**Ionisation energy, electron affinity and minimum direct gap of films that contain oxygen**

The table below lists the ionisation energy, electron affinity and minimum direct gap of 12 films that contain oxygen, all calculated with HSEsol in the unnamed plane-wave code. The crystal structures were relaxed beforehand with PBE.

<table>
<tr><th>crystal</th><th>crystal structure</th><th>film</th><th>ionisation energy (eV)</th><th>electron affinity (eV)</th><th>minimum direct gap (eV)</th></tr>
<tr><td>KLaHf2O6(100)</td><td>Imm2</td><td>5.9 Å</td><td>6.31</td><td>1.5</td><td>5.0</td></tr>
<tr><td>HfTiO4(001)</td><td>P2/c</td><td>5.1 Å</td><td>7.18</td><td>2.6</td><td>4.6</td></tr>
<tr><td>AgReO4(001)</td><td>I4_1/a</td><td>5.8 Å</td><td>8.70</td><td>4.8</td><td>4.0</td></tr>
<tr><td>MgTiO3(0001)</td><td>R-3</td><td>9.4 Å</td><td>5.21</td><td>1.5</td><td>3.8</td></tr>
<tr><td>TiWO5(100)</td><td>Pmn2_1</td><td>5.7 Å</td><td>8.20</td><td>5.1</td><td>3.8</td></tr>
<tr><td>TaVO5(100)</td><td>Pmn2_1</td><td>3.8 Å</td><td>8.10</td><td>4.4</td><td>3.7</td></tr>
<tr><td>Ta2O5(010)</td><td>Pmmn</td><td>19.7 Å</td><td>6.70</td><td>4.3</td><td>3.4</td></tr>
<tr><td>ZnAlInO4(11-20)</td><td>R3m</td><td>6.6 Å</td><td>7.28</td><td>4.1</td><td>3.2</td></tr>
<tr><td>MgZn2O3(11-20)</td><td>P3m1</td><td>9.8 Å</td><td>6.75</td><td>3.6</td><td>3.2</td></tr>
<tr><td>Si2SO3(100)</td><td>–</td><td>8 Å, S at the surface</td><td>5.00</td><td>3.4</td><td>2.5</td></tr>
<tr><td>MgZn2CdO4(110)</td><td>Amm2</td><td>7.7 Å</td><td>6.23</td><td>4.3</td><td>1.9</td></tr>
<tr><td>CoAgO2(11-20)</td><td>P6_3/mmc</td><td>7.2 Å</td><td>5.95</td><td>4.1</td><td>1.9</td></tr>
</table>

On the whole, a higher ionisation energy goes along with a larger electron affinity in this set. One pair that goes against the trend is HfTiO4(001) and MgZn2CdO4(110). The ionisation energy is 7.18 eV for HfTiO4(001) and 6.23 eV for MgZn2CdO4(110), while the electron affinity is 2.6 eV and 4.3 eV, so the electron affinity of HfTiO4(001) is smaller despite its higher ionisation energy. Likewise, the ionisation energy of KLaHf2O6(100) is higher than that of Si2SO3(100) (6.31 eV compared with 5.00 eV), although its electron affinity (1.5 eV) is smaller than the 3.4 eV found for Si2SO3(100). Despite a very similar ionisation energy, 6.31 eV and 6.23 eV, the electron affinity of KLaHf2O6(100) (1.5 eV) is clearly different from that of MgZn2CdO4(110) (4.3 eV). The ionisation energy spans from 5.00 eV for Si2SO3(100) up to 8.70 eV for AgReO4(001).